Each of the 6 sheets that contain oxygen in this table has its energy above the bulk and minimum direct gap given, calculated with r2SCAN+D3(BJ)-ATM in the unnamed code.

| crystal | form | energy above the bulk (J/m²) | minimum direct gap (eV) |
|---|---|---|---|
| NbBr2O | 2 layers | 0.20 | 1.306 |
| ZnSn3O4 | 2 layers | 0.37 | 1.802 |
| Sn2O3 | single layer | 0.29 | 2.442 |
| ZnH2O2 | 4 layers | 0.57 | 3.043 |
| MgZnH4O4 | 3 layers | 0.57 | 3.252 |
| CdMoTeO6 | 2 layers | 0.48 | 3.594 |

Crystals with a higher energy above the bulk mostly have a larger minimum direct gap too. ZnH2O2 and CdMoTeO6 go against this. ZnH2O2 has the higher energy above the bulk, 0.57 J/m² to 0.48 J/m², while its minimum direct gap of 3.043 eV is smaller than the 3.594 eV of CdMoTeO6.